Computed surface energy and mean nearest-neighbour distance across films that contain copper

Below are 8 films that contain copper with their surface energy and mean nearest-neighbour distance, each calculated in LAMMPS 22 Jul 2025 using EAM.

```
crystal         crystal structure    film  surface energy (J/m²)  mean nearest-neighbour distance (Å)
Ti2AlCu(110)                 Pmmm   4.7 Å                    1.2                               2.7054
Al6Cu(100)                   C2/m  11.2 Å                    0.9                               2.6188
Cu2Ag(10-10)                P-3m1   9.3 Å                    1.1                               2.5417
Al4Cu3(100)                  C2/m   4.4 Å                    1.2                               2.5216
CoCu2Ag(11-20)              P-6m2   7.8 Å                    1.4                               2.5089
NiCu2Pt(010)                   Cm   4.0 Å                    2.4                               2.5003
CoNi2Cu(110)                 Pmm2   6.0 Å                    1.7                               2.4845
AlCu(100)                    C2/m  10.9 Å                    1.6                               2.4817
```

The surface energy ranges from 0.9 J/m² for Al6Cu(100) to 2.4 J/m² for NiCu2Pt(010). A higher surface energy mostly comes with a smaller mean nearest-neighbour distance. Not every pair follows the rule. The surface energy of NiCu2Pt(010) is higher than that of AlCu(100), 2.4 J/m² against 1.6 J/m², yet its mean nearest-neighbour distance, 2.5003 Å, is larger than that of AlCu(100), 2.4817 Å. Crystals that contain aluminium (4 in the table) average 1.2 J/m² in surface energy, against 1.6 J/m² for the others.